### Mean nearest-neighbour distance and density across crystals of 5 elements

Table entries give the mean nearest-neighbour distance and density for 14 crystals of 5 elements. These values come from PET-OMAD-S calculations carried out in UPET. Unlike the other columns, the mean atomic mass comes from the formula alone.

```
crystal         structure  mean nearest-neighbour distance (Å)  density (g/cm³)  mean atomic mass (u)
CsKNaYCl6           F-43m                                2.838              2.8                  49.7
CsKLaAgCl6          F-43m                                2.894              3.3                  63.1
AlGaIn2SbAs3         Pmm2                                2.544              5.2                  84.1
YNbBe2SiGe          P-3m1                                2.378              5.6                  50.1
Sc2V2AlGaAs2         P2_1                                2.554              5.6                  54.8
AlGaInBiSb4          Ama2                                2.739              5.6                 113.4
ScGe2Sb3Te4Se4         Cm                                2.721              5.9                  98.7
Zn2Pb2Te2SeS         P3m1                                2.574              5.9                 113.9
Zn2Hg2Te2SeS         Pmm2                                2.515              6.8                 112.3
SrSiGePbO6           Pmmm                                2.000              7.7                  49.2
TaNb2VAs2P2        Pmn2_1                                2.470              8.3                  78.7
TiTaNbCN2              P1                                2.080              9.0                  60.3
TiNbAl2W2C2          P3m1                                2.277              9.1                  73.3
ZrHfTiRuN4           P2/m                                2.169              9.4                  59.3
```

A higher density usually goes together with a smaller mean nearest-neighbour distance in this table. The tendency does not hold for ScGe2Sb3Te4Se4 and AlGaIn2SbAs3. Of the two, ScGe2Sb3Te4Se4 has the higher density, at 5.9 g/cm³ compared with 5.2 g/cm³. Its mean nearest-neighbour distance, however, is larger: 2.721 Å compared with 2.544 Å.